**Calculated surface energy and mean nearest-neighbour distance for films with (001) faces that contain tungsten**

Below are the surface energy and mean nearest-neighbour distance of 10 films with (001) faces that contain tungsten. All values come from PBEsol calculations run in VASP.

```
crystal       crystal structure    film  surface energy (J/m²)  mean nearest-neighbour distance (Å)
AgW2(001)                  Fmmm  13.9 Å                   4.05                                2.695
IrWO4(001)               P2_1/c   7.8 Å                   1.41                                1.895
W(001)                    Pm-3n   5.7 Å                   3.72                                2.521
NiWO4(001)                 P2/c   7.4 Å                   1.41                                1.851
WSi2(001)                I4/mmm  15.6 Å                   2.82                                2.566
WMo2Si6(001)               Immm  19.2 Å                   2.92                                2.570
CoWP(001)                  Pnma  13.4 Å                   2.83                                2.240
Ta2WSi6(001)               C222  13.0 Å                   2.48                                2.542
MnWO4(001)                 P2/c  10.0 Å                   1.11                                1.862
WO2(001)                 rutile   5.3 Å                   1.55                                1.907
```

Crystals with a larger mean nearest-neighbour distance tend to have a higher surface energy as well, though not without exception. Compare WSi2(001) and W(001): the mean nearest-neighbour distance is 2.566 Å for WSi2(001) and 2.521 Å for W(001), so WSi2(001) has the larger mean nearest-neighbour distance. Its surface energy is nevertheless lower, at 2.82 J/m² against 3.72 J/m². With mean nearest-neighbour distance values of 2.521 Å and 2.542 Å, W(001) and Ta2WSi6(001) are close in mean nearest-neighbour distance. Their surface energy values, 3.72 J/m² and 2.48 J/m², are not. Of the crystals in the table, AgW2(001) has the largest mean nearest-neighbour distance, at 2.695 Å, and NiWO4(001) has the smallest mean nearest-neighbour distance, at 1.851 Å.